**Effective electron mass, band gap and mean nearest-neighbour distance for a set of crystals that contain beryllium**

We calculate the effective electron mass, band gap and mean nearest-neighbour distance of 13 crystals that contain beryllium. We use PBE and run the calculations in VASP 6.6.1. The table below shows the results. Expect the band gaps from PBE to be smaller than measured ones, as they usually are.

```
crystal            electron mass (mₑ)  band gap (eV)  mean nearest-neighbour distance (Å)
BeSO4 (F-43m)                    0.69            6.1                               1.4905
BeSO4 (I-4)                      0.62            6.9                               1.5066
Be3PbO4 (P-62c)                  1.59            3.4                               1.7252
MgBeO2 (Cm)                      0.42            4.3                               1.7468
La2BeSnO6 (R-3)                  0.72            3.7                               2.0325
Be5TeS4 (I-4m2)                  0.41            1.5                               2.1609
Be2HgS3 (P6_3mc)                 0.24            1.1                               2.1637
Zn3Be3Se2S4 (Cm)                 0.22            2.9                               2.1895
BeCdTeSe (Pmm2)                  0.14            1.0                               2.4588
BeCd2TeSe2 (P3m1)                0.10            0.9                               2.4939
Be2CdHgTe4 (P3m1)                0.09            0.7                               2.5614
MgBeCd2Te4 (Cm)                  0.11            1.3                               2.6529
LiBeBi (P4/nmm)                  0.33            0.4                               2.7163
```

As a rule, a larger effective electron mass comes with a smaller mean nearest-neighbour distance. The rule is a tendency, not a law. An exception is LiBeBi against BeCdTeSe: LiBeBi has the larger effective electron mass of the two (0.33 mₑ against 0.14 mₑ), yet its mean nearest-neighbour distance of 2.7163 Å is larger than that of BeCdTeSe (2.4588 Å). The mean effective electron mass is 0.81 mₑ for the 5 crystals that contain oxygen and 0.20 mₑ for all others.